# A table of crystals of space group P4mm that contain tin with their density, band gap and lattice parameter a

Calculations with PBEsol in the unnamed plane-wave code supply the density, band gap and lattice parameter a of 11 crystals of space group P4mm that contain tin, and these values make up the table below. The column of mean atomic masses is derived from the formulas and not from the calculations.

| crystal | density (g/cm³) | mean atomic mass (u) | band gap (eV) | a (Å) |
|---|---|---|---|---|
| CdSnO2 | 6.45 | 65.78 | 0.551 | 3.9134 |
| TiSnPb2O6 | 8.54 | 67.70 | 2.234 | 5.6149 |
| Co3Ag3Sn2 | 9.97 | 92.23 | 0.000 | 4.0200 |
| Ni3Ag3Sn2 | 10.04 | 92.14 | 0.000 | 4.0148 |
| ZrSnO3 | 6.02 | 51.59 | 1.278 | 4.0611 |
| GeSnO2 | 6.04 | 55.83 | 0.468 | 3.6853 |
| BaSnO2 | 6.68 | 72.01 | 0.936 | 4.2398 |
| ZrTiSn2O6 | 5.82 | 47.25 | 1.468 | 5.5438 |
| SrSnO2 | 5.84 | 59.58 | 1.195 | 4.1086 |
| CaSnO2 | 4.53 | 47.70 | 1.477 | 3.9222 |
| LaYPt4Sn4 | 11.27 | 148.30 | 0.000 | 4.5298 |

The band gap decreases steadily along CaSnO2 1.477 eV, SrSnO2 1.195 eV, BaSnO2 0.936 eV, where one element is replaced by the next one down its group. On the whole, crystals with a higher mean atomic mass have a smaller band gap. The tendency does not hold in every case. Compare TiSnPb2O6 and ZrSnO3: the former has the higher mean atomic mass (67.70 u against 51.59 u), but its band gap is larger (2.234 eV against 1.278 eV). For the 8 crystals that contain oxygen, the mean band gap amounts to 1.201 eV, compared with 0.000 eV for the remainder of the table.